**Crystals that contain tin compared by density of states near the Fermi level, mean nearest-neighbour distance and density**

The density of states near the Fermi level, mean nearest-neighbour distance and density of 15 crystals that contain tin were calculated with SIESTA 5.4.2 at the LDA level and are collected in the table.

```
crystal            DOS within 0.2 eV of the Fermi level (states/eV per atom)  mean nearest-neighbour distance (Å)  density (g/cm³)
Sn5Bi3 (R3m)                                                           0.443                                 3.09             8.59
VGaSn2 (R3m)                                                           0.888                                 2.78             7.40
Sn2Te3Se (P3m1)                                                        0.548                                 2.98             6.70
SnC (Imm2)                                                             0.267                                 2.01             6.29
Li2CuSn (F-43m)                                                        0.244                                 2.66             5.60
CdAu3Sn (P3m1)                                                         0.261                                 2.75            13.73
GeSnBi2S5 (R3m)                                                        0.134                                 2.70             5.99
Li2InSn (Heusler)                                                      0.279                                 2.88             5.60
WSnSe4 (P2/m)                                                          0.380                                 2.56             7.48
SnSb5 (R32)                                                            0.544                                 3.18             7.46
W2SnS6 (P3m1)                                                          0.155                                 2.46             6.86
SrScSi2Sn2 (Amm2)                                                      0.428                                 2.86             5.29
Au3SnSb (P2/m)                                                         0.318                                 2.78            12.45
SnC7 (Cm)                                                              0.223                                 1.54             4.18
InAgSn (P3m1)                                                          0.411                                 2.87             8.59
```

Crystals with a larger mean nearest-neighbour distance tend to have a higher density of states near the Fermi level as well. Compare GeSnBi2S5 and SnC: 2.70 Å against 2.01 Å for the mean nearest-neighbour distance, but 0.134 states/eV per atom against 0.267 states/eV per atom for the density of states near the Fermi level, so the density of states near the Fermi level of GeSnBi2S5 is lower despite its larger mean nearest-neighbour distance. VGaSn2 and CdAu3Sn are close in mean nearest-neighbour distance, 2.78 Å against 2.75 Å, but not in density of states near the Fermi level, 0.888 states/eV per atom against 0.261 states/eV per atom.